Table of maximum atomic spin moment and maximum atomic orbital moment for point defects in crystals that contain nickel

The following table holds the maximum atomic spin moment and maximum atomic orbital moment of 7 point defects in crystals that contain nickel. Each value was obtained from a PBEsol+SOC calculation in VASP. The crystal structures had been relaxed beforehand with a different method, PBEsol.

```json
[
  {"crystal": "BaNiO3", "crystal structure": "P6_3mc", "defect": "Co-doped, cell of 30 atoms", "max. spin moment of an atom (μB)": 0.60, "max. orbital moment of an atom (μB)": 0.401},
  {"crystal": "V2NiTe2O10", "crystal structure": "P-1", "defect": "O vacancy (next to 1 Ni and 2 Te), cell of 29 atoms", "max. spin moment of an atom (μB)": 1.45, "max. orbital moment of an atom (μB)": 0.153},
  {"crystal": "Ta2NiO6", "crystal structure": "P4_2/mnm", "defect": "Ga-doped, cell of 36 atoms", "max. spin moment of an atom (μB)": 1.37, "max. orbital moment of an atom (μB)": 0.127},
  {"crystal": "NiO", "crystal structure": "R-3m", "defect": "Pb-doped, cell of 28 atoms", "max. spin moment of an atom (μB)": 1.29, "max. orbital moment of an atom (μB)": 0.126},
  {"crystal": "TaNi5", "crystal structure": "F-43m", "defect": "Fe-doped, cell of 24 atoms", "max. spin moment of an atom (μB)": 2.58, "max. orbital moment of an atom (μB)": 0.095},
  {"crystal": "FeNi3", "crystal structure": "Cu3Au type", "defect": "Cd-doped, cell of 32 atoms", "max. spin moment of an atom (μB)": 2.83, "max. orbital moment of an atom (μB)": 0.060},
  {"crystal": "Ni", "crystal structure": "fcc", "defect": "W-doped, cell of 27 atoms", "max. spin moment of an atom (μB)": 0.58, "max. orbital moment of an atom (μB)": 0.044}
]
```

Among these crystals, Cd-doped FeNi3 reaches the largest maximum atomic spin moment. The crystal with the smallest maximum atomic spin moment is W-doped Ni. Sorting the crystals by maximum atomic orbital moment leaves their maximum atomic spin moments without a recognizable pattern. For the 4 crystals that contain oxygen, the mean maximum atomic spin moment is 1.18 μB. It is 2.00 μB for all other crystals.